# Density of states near the Fermi level, density and formation energy across crystals of three elements

This section reports the density of states near the Fermi level, density and formation energy of 7 crystals of three elements. The values were computed at the LDA level using CP2K.

\begin{tabular}{lrrrr}
\hline
crystal & structure & DOS within 0.2 eV of the Fermi level (states/eV per atom) & density (g/cm³) & formation energy (eV/atom) \\
\hline
SiSnSb2 & R3m & 0.12 & 4.827 & 0.27 \\
ZnNiCu2 & P4/mmm & 0.27 & 9.377 & -0.14 \\
In3Ni4Si3 & Pm & 0.43 & 7.594 & -0.22 \\
Zn3Ni4Si3 & Pm & 0.26 & 7.020 & -0.40 \\
Al2PN & R-3m & 0.20 & 3.562 & -0.65 \\
CoAsO3 & P4mm & 0.45 & 6.041 & -0.95 \\
TiMoS4 & Pm & 0.57 & 4.463 & -1.19 \\
\hline
\end{tabular}

The formation energy ranges from -1.19 eV/atom for TiMoS4 to 0.27 eV/atom for SiSnSb2. Where the formation energy is higher, the density of states near the Fermi level is mostly lower. The tendency does not hold for ZnNiCu2 and Al2PN: ZnNiCu2 has the higher formation energy, -0.14 eV/atom against -0.65 eV/atom, but a higher density of states near the Fermi level, 0.27 states/eV per atom against 0.20 states/eV per atom. The 3 crystals that contain silicon have a mean formation energy of -0.12 eV/atom. For the others, the mean is -0.73 eV/atom.